### Values of band gaps for a set of crystals of space group R-3m that contain chlorine

I calculated the band gaps of 7 crystals of space group R-3m that contain chlorine with LDA, running Quantum ESPRESSO, and set out the values in the table below. Keep in mind where the structures come from. They were relaxed earlier with rev-vdW-DF2. Unlike the other columns, the mean atomic mass needs no calculation. The formula gives it.

| crystal | mean atomic mass (u) | band gap (eV) |
|---|---|---|
| MgCl2 | 32 | 5.116 |
| MnCl2 | 42 | 1.199 |
| CdPtCl6 | 65 | 1.501 |
| FeCl2 | 42 | 0.000 |
| HfCdCl6 | 63 | 3.592 |
| NiCl2 | 43 | 0.538 |
| ZnCl2 | 45 | 3.834 |

For MgCl2 the band gap is 5.116 eV. No crystal in the table goes above that. For FeCl2 it is 0.000 eV, and none goes below. In this table, knowing the mean atomic mass of a crystal tells you little about its band gap. The two are not clearly linked.